I ran r2SCAN calculations in VASP for 20 crystals that contain molybdenum and collected their densities of states near the Fermi level in the table below. The crystal structures were relaxed beforehand with PBEsol. I derived the mean atomic mass from each formula. It is not an output of the calculations.

| crystal | DOS within 0.2 eV of the Fermi level (states/eV per atom) | mean atomic mass (u) |
|---|---|---|
| GaMoAs (I4mm) | 0.165 | 80 |
| WMoB2 (I-4m2) | 0.311 | 75 |
| WMoN2 (P6_3/mmc) | 0.334 | 77 |
| TiCr2MoN4 (Pmm2) | 0.360 | 38 |
| CoMoSi4 (R-3m) | 0.366 | 45 |
| HfMoC2 (P4/mmm) | 0.381 | 75 |
| W2Mo (Fmmm) | 0.456 | 155 |
| WMo (P2/m) | 0.464 | 140 |
| WMo (Imma) | 0.474 | 140 |
| WMo (Cmme) | 0.488 | 140 |
| HfMoC (P3m1) | 0.493 | 95 |
| Nb2WMo2 (R-3m) | 0.494 | 112 |
| Ti2NbMoN4 (P4/mmm) | 0.520 | 43 |
| W2Mo3N5 (P-6m2) | 0.556 | 73 |
| Ru3Mo3P2 (Pm) | 0.660 | 82 |
| WMoGe (I-4m2) | 0.677 | 117 |
| Ti4MoN5 (P-6m2) | 0.713 | 36 |
| NiWMo2 (Cmm2) | 0.731 | 109 |
| ZrMoO6 (Pmm2) | 0.921 | 35 |
| Ru3Mo5 (C2/m) | 0.941 | 98 |

There is no consistent pattern linking density of states near the Fermi level to mean atomic mass among these entries. I find the highest density of states near the Fermi level for Ru3Mo5, 0.941 states/eV per atom, and the lowest density of states near the Fermi level for GaMoAs, 0.165 states/eV per atom.